This entry gives maximum zone-centre phonon frequency without LO shift and volume per atom for 13 crystals of space group Imm2. The values come from PET-MAD-S 1.6 calculations in UPET 0.3.1.

```
crystal       max. phonon at Γ, no LO shift (cm⁻¹)  volume per atom (Å³)
In2Sb2Te3Se3                                159.26                 28.49
SrZn2Ga2                                    189.97                 20.05
In5Sb4As                                    206.05                 33.55
GaIn4Sb3As2                                 229.62                 30.89
Mg2Pb3SeS4                                  306.41                 23.96
Ga2SeS2                                     332.19                 22.89
RbLiGe2                                     351.78                 41.28
AlGaInAs3                                   364.24                 24.63
Ta2AsP                                      372.35                 16.51
ScZr3Si4                                    394.49                 17.76
Al2BAsP2                                    628.23                 18.19
In2MoB2                                     792.21                 15.57
B5Sb3N2                                     913.86                 12.62
```

For volume per atom, the top value is 41.28 Å³, for RbLiGe2. The bottom value is 12.62 Å³, for B5Sb3N2. The maximum zone-centre phonon frequency without LO shift mostly runs against the volume per atom. A larger volume per atom tends to mean a lower maximum zone-centre phonon frequency without LO shift. RbLiGe2 goes against this: its volume per atom is larger than that of SrZn2Ga2 (41.28 Å³ against 20.05 Å³), yet its maximum zone-centre phonon frequency without LO shift is higher (351.78 cm⁻¹ against 189.97 cm⁻¹). The mean volume per atom is 15.46 Å³ over the 3 crystals that contain boron. Over the others it is 26.00 Å³.